The data set covers 8 films with (11-20) faces. For each crystal it gives minimum direct gap, ionisation energy and electron affinity, calculated with HSE06 using the unnamed plane-wave code. The structures used here come from an earlier relaxation with PBEsol.

```
crystal             crystal structure    film  minimum direct gap (eV)  ionisation energy (eV)  electron affinity (eV)
CdPbSeS(11-20)                    R3m  10.4 Å                      2.5                     5.6                     3.3
GaIn2As3(11-20)                  P3m1   8.4 Å                      1.6                     5.3                     3.7
SrCdSnH2(11-20)                  P3m1   9.5 Å                      1.1                     4.5                     3.6
Mg2ZnO3(11-20)                  P-3m1   4.5 Å                      1.9                     5.1                     3.2
Cs2TiBr3Cl3(11-20)                R3m  11.1 Å                      2.9                     7.3                     4.4
Al2GaSb3(11-20)                  P3m1   4.3 Å                      2.0                     5.4                     3.5
GaIn3N4(11-20)                    R3m   8.6 Å                      1.4                     5.8                     4.4
Cd2H2BrClO2(11-20)               P3m1   7.4 Å                      4.2                     7.9                     3.7
```

A higher ionisation energy tends to go with a larger minimum direct gap. Compare GaIn3N4(11-20) with Mg2ZnO3(11-20). The ionisation energy of GaIn3N4(11-20), 5.8 eV, is higher than the 5.1 eV of Mg2ZnO3(11-20). The minimum direct gap of GaIn3N4(11-20), 1.4 eV, is smaller than the 1.9 eV of Mg2ZnO3(11-20). This goes against the tendency. The minimum direct gap ranges from 1.1 eV for SrCdSnH2(11-20) to 4.2 eV for Cd2H2BrClO2(11-20).